# Calculated formation energy, density and mean nearest-neighbour distance for crystals of three elements

The following table gives the formation energy, density and mean nearest-neighbour distance of 20 crystals of three elements. The values are results of r2SCAN calculations carried out in VASP 6.6.1.

| crystal | formation energy (eV/atom) | density (g/cm³) | mean nearest-neighbour distance (Å) |
|---|---|---|---|
| AlInP2 (P3m1) | -0.521 | 3.7 | 2.41 |
| RbCdBr3 (P6_3mc) | -1.548 | 4.3 | 2.99 |
| CaPbP2 (I-42d) | -0.377 | 4.4 | 2.66 |
| Mg2Zn3O5 (Imm2) | -2.154 | 4.6 | 1.97 |
| Ga7Sb2P5 (R3m) | -0.361 | 4.7 | 2.39 |
| GeSn2As4 (P2_1/m) | 0.168 | 4.7 | 2.54 |
| CrWO6 (P4/nmm) | -1.763 | 4.9 | 1.75 |
| Ge2SeS (P4/mmm) | -0.128 | 5.1 | 2.76 |
| In2BiSe4 (P4/nnc) | -0.608 | 5.7 | 2.66 |
| Ba3In2O6 (I4/mmm) | -2.451 | 6.4 | 2.25 |
| Al3CuPt (P3m1) | -0.667 | 7.3 | 2.48 |
| PtSn3P2 (P1) | -0.266 | 7.4 | 2.52 |
| ZrNb5C6 (C2/m) | -0.767 | 7.5 | 2.24 |
| AgSiPb (P6_3/mmc) | 0.529 | 8.7 | 2.92 |
| FeGePb (Pbcm) | 0.258 | 9.8 | 2.70 |
| TaRuAs (half-Heusler) | -0.520 | 11.3 | 2.57 |
| Hf2InC (P6_3/mmc) | -0.867 | 11.5 | 2.48 |
| NbPt2Mo5 (P-4m2) | -0.173 | 12.6 | 2.58 |
| Hf2TaC3 (Immm) | -1.070 | 13.3 | 2.27 |
| NiIrGe (P6_3/mmc) | -0.135 | 13.4 | 2.49 |

The density ranges from 3.7 g/cm³ for AlInP2 to 13.4 g/cm³ for NiIrGe. No clear relation between the formation energy and the density appears in this table. A mean density of 10.8 g/cm³ is found for the 3 crystals that contain carbon, and of 7.0 g/cm³ for the rest. The formation energy hardly separates AlInP2 (-0.521 eV/atom) from TaRuAs (-0.520 eV/atom), yet the density does, at 3.7 g/cm³ and 11.3 g/cm³.